For 12 crystals with the antifluorite structure, the band gaps were calculated with PBE in FLEUR MaX-R8.1 and collected in the table below. The crystal structures had been relaxed with r2SCAN before these calculations. The mean atomic mass in the table was not a result of the calculations but followed from the formula.

\begin{tabular}{lrr}
\hline
crystal & band gap (eV) & mean atomic mass (u) \\
\hline
Rb2Te & 1.91 & 100 \\
Rb2Se & 1.83 & 83 \\
K2Te & 2.18 & 69 \\
Rb2S & 2.01 & 68 \\
Si2Sn & 0.00 & 58 \\
Na2Te & 2.09 & 58 \\
Li2Te & 2.50 & 47 \\
Na2Se & 2.11 & 42 \\
Ca2Si & 0.56 & 36 \\
Li2Se & 2.97 & 31 \\
Na2S & 2.52 & 26 \\
Be2C & 1.17 & 10 \\
\hline
\end{tabular}

The band gap ranged from 0.00 eV for Si2Sn to 2.97 eV for Li2Se. The table showed no evident trend linking the mean atomic mass to the band gap. The series Li2Te 2.50 eV, Na2Te 2.09 eV, K2Te 2.18 eV, Rb2Te 1.91 eV differed in only one element, taken from successive rows of one group, yet its band gap followed no single direction.